**Calculated density of states near the Fermi level and Fermi velocity of crystals that contain copper**

Using FLEUR with PBEsol+SOC, the density of states near the Fermi level and Fermi velocity were calculated for 11 crystals that contain copper, and the table below gives the values. The crystal structures had been relaxed beforehand with PBEsol. Derived from the formula alone, the mean atomic mass is not a calculated result.

\begin{tabular}{lrrr}
\hline
crystal & DOS within 0.2 eV of the Fermi level (states/eV per atom) & mean atomic mass (u) & mean Fermi velocity (×10⁵ m/s) \\
\hline
CdCu (CsCl type) & 0.256 & 88.0 & 13.874 \\
ZnCu (CsCl type) & 0.244 & 64.5 & 13.460 \\
CuAg (CsCl type) & 0.287 & 85.7 & 12.433 \\
MgCu (CsCl type) & 0.298 & 43.9 & 11.614 \\
CuSn (NiAs type) & 0.311 & 91.1 & 11.101 \\
LaCu2 (P6/mmm) & 0.607 & 88.7 & 5.395 \\
LuYCuOs (F-43m) & 0.542 & 129.4 & 5.362 \\
CuO (rock salt) & 0.721 & 39.8 & 4.685 \\
Zr2CuPt (P4/mmm) & 0.892 & 110.3 & 3.642 \\
Cu2RuMo (P4/mmm) & 0.717 & 81.0 & 3.528 \\
HfCu (CsCl type) & 1.449 & 121.0 & 2.596 \\
\hline
\end{tabular}

In most cases, a crystal with a higher density of states near the Fermi level has a lower Fermi velocity. Compared with ZnCu, CdCu has the higher density of states near the Fermi level (0.256 states/eV per atom against 0.244 states/eV per atom). Even so, its Fermi velocity is higher: 13.874 ×10⁵ m/s against 13.460 ×10⁵ m/s. Among these crystals, the highest density of states near the Fermi level belongs to HfCu (1.449 states/eV per atom) and the lowest density of states near the Fermi level to ZnCu (0.244 states/eV per atom).